The net spin moment per atom and density of states near the Fermi level of 15 films that contain nickel are shown below. They were computed with FLEUR at the LDA level. Structure relaxation was done earlier, with PBE.

| crystal | crystal structure | film | net moment per atom (μB) | DOS within 0.2 eV of the Fermi level (states/eV per atom) |
|---|---|---|---|---|
| Ni3Ag2(111) | – | 10 Å, Ag at the surface | 0.32 | 1.26 |
| Ni2CuPt(100) | – | 9 Å, Cu at the surface | 0.37 | 1.52 |
| Ni2PdPt(110) | Pmmm | 6.5 Å | 0.55 | 1.92 |
| MnAl2Ni(110) | P4/mmm | 4.0 Å | 0.77 | 0.83 |
| CoNi(111) | – | 8 Å, Ni at the surface | 1.15 | 1.45 |
| Ni3Au2(111) | – | 10 Å, Au at the surface | 0.34 | 1.30 |
| NiPt(100) | – | 9 Å, Pt at the surface | 0.53 | 1.83 |
| FeNi(110) | P4/mmm | 5.3 Å | 1.74 | 1.12 |
| Al2CoNi(110) | P4/mmm | 8.2 Å | 0.00 | 0.52 |
| FeNi3(111) | Cu3Au type | 4.1 Å | 1.16 | 1.26 |
| Ni3CuPt2(110) | – | 12 Å, Cu at the surface | 0.43 | 1.66 |
| NiRu3(10-10) | – | 9 Å, Ni at the surface | 0.00 | 1.59 |
| NiPd(11-20) | R-3m | 8.1 Å | 0.53 | 1.88 |
| Ni2H(11-20) | R-3m | 6.4 Å | 0.23 | 1.27 |
| Ni2PtRu(100) | – | 9 Å, Ru at the surface | 0.48 | 1.96 |

With a density of states near the Fermi level of 1.26 states/eV per atom, FeNi3(111) is close to Ni2H(11-20) at 1.27 states/eV per atom. Yet the net spin moment per atom of FeNi3(111) is 1.16 μB, against 0.23 μB for Ni2H(11-20). Knowing the density of states near the Fermi level of a crystal in this table says little about its net spin moment per atom.